## A table of minimum optical phonon frequency, maximum zone-centre phonon frequency without LO shift, volume per atom and band gap for crystals of four elements

The table below lists the minimum optical phonon frequency, maximum zone-centre phonon frequency without LO shift, volume per atom and band gap of 8 crystals of four elements, all calculated with PBE in CP2K 2026.2.

| crystal | structure | min. optical phonon at Γ (cm⁻¹) | max. phonon at Γ, no LO shift (cm⁻¹) | volume per atom (Å³) | band gap (eV) |
|---|---|---|---|---|---|
| BaCd2AsP | P4mm | 46.27 | 269 | 31.054 | 0.41 |
| GaInSbP | P3m1 | 63.71 | 314 | 28.384 | 0.00 |
| Al2GaAs2P | I-4m2 | −49.02 | 408 | 22.741 | 1.28 |
| AlIn5P2N4 | Cm | 50.92 | 633 | 18.134 | 0.00 |
| AlInCdO4 | R3m | 69.31 | 652 | 12.803 | 0.87 |
| TiSnPb2O6 | Fm-3m | −127.86 | 744 | 13.459 | 2.31 |
| Ca2ZrTiO6 | I4/m | −133.69 | 799 | 12.531 | 2.87 |
| Si2SnCO8 | Immm | −468.92 | 922 | 9.322 | 2.31 |

The 4 crystals that contain oxygen have a mean band gap of 2.09 eV, while the rest average 0.42 eV. As a rule, though not without exceptions, the crystals whose band gap is larger have a lower minimum optical phonon frequency. One exception is worth pointing out: AlInCdO4 has a larger band gap than AlIn5P2N4 (0.87 eV against 0.00 eV), but its minimum optical phonon frequency is higher, 69.31 cm⁻¹ compared with 50.92 cm⁻¹. PBE usually gives volumes slightly larger than measured, and so densities that are slightly too low. A negative value in the phonon table should not be read as a real frequency below zero. It stands for an imaginary frequency, and that is a sign that the structure is unstable in this form.